The table below gives calculated bulk modulus, minimum optical phonon frequency, elastic constant C33 and density for 15 crystals of space group R32, obtained with PBEsol as implemented in the unnamed code.

```
crystal    bulk modulus (GPa)  min. optical phonon at Γ (cm⁻¹)  C33 (GPa)  density (g/cm³)
GaInSe3                 68.39                               46      100.9              6.0
Ti3Nb3Bi2              142.97                               69      177.1              9.5
Ti3Ta3Al2              150.22                               75      196.6              9.3
CdSnO3                 153.03                               80      203.8              7.2
Al5Mo                  125.46                              168      283.9              4.2
Pd5Sn                  188.17                               76      291.8             11.8
Ni5Sn                  202.00                              116      339.7              9.7
Ta3Al2W3               224.80                               70      341.4             14.8
Al2W3Mo3               253.72                              133      410.5             12.3
W3P2C                  292.76                              125      553.8             13.3
PtRu5                  340.30                              140      670.8             14.3
TaW2N3                 390.41                              145      779.1             16.0
TaMo2N3                370.51                              192      781.0             11.3
VW2N3                  394.64                              195      855.1             13.4
Ta2VN3                 357.39                              230      874.4             12.7
```

There is a broad tendency for a higher bulk modulus to go with a higher elastic constant C33. The trend does not hold for Ti3Ta3Al2 and Al5Mo. Although Ti3Ta3Al2 has the higher bulk modulus of the two (150.22 GPa versus 125.46 GPa), its elastic constant C33 of 196.6 GPa is lower than that of Al5Mo (283.9 GPa). Of the crystals listed, GaInSe3 has the lowest elastic constant C33 (100.9 GPa) and Ta2VN3 the highest (874.4 GPa). Splitting the table, the 4 crystals that contain nitrogen average 822.4 GPa in elastic constant C33, and the remainder 324.6 GPa.